**Crystals of space group P422 that contain sulfur: elastic constant C12, elastic constant C33, lattice parameter c and Young's modulus**

For 6 crystals of space group P422 that contain sulfur, the table gives the elastic constant C12, elastic constant C33, lattice parameter c and Young's modulus as calculated with PET-OMat-S in UPET.

| crystal | C12 (GPa) | C33 (GPa) | c (Å) | Young's modulus (GPa) |
|---|---|---|---|---|
| TaSnS8 | 38.6 | 78.9 | 7.2557 | 60.60 |
| TaSbS8 | 34.3 | 98.8 | 6.9812 | 73.36 |
| ZrWS8 | 23.8 | 144.4 | 6.2224 | 122.46 |
| TaNbS8 | 25.7 | 142.7 | 6.1331 | 121.80 |
| TaVS8 | 36.0 | 152.9 | 6.0522 | 127.27 |
| TaWS8 | 38.6 | 166.3 | 6.0321 | 95.17 |

TaSnS8 has the largest lattice parameter c in the table, 7.2557 Å, and TaWS8 has the smallest lattice parameter c, 6.0321 Å. The lattice parameter c and the elastic constant C33 mostly move in opposite directions in this table. ZrWS8 and TaNbS8 break the tendency. The lattice parameter c is larger for ZrWS8 (6.2224 Å, against 6.1331 Å), while the elastic constant C33 is higher for ZrWS8 (144.4 GPa, against 142.7 GPa).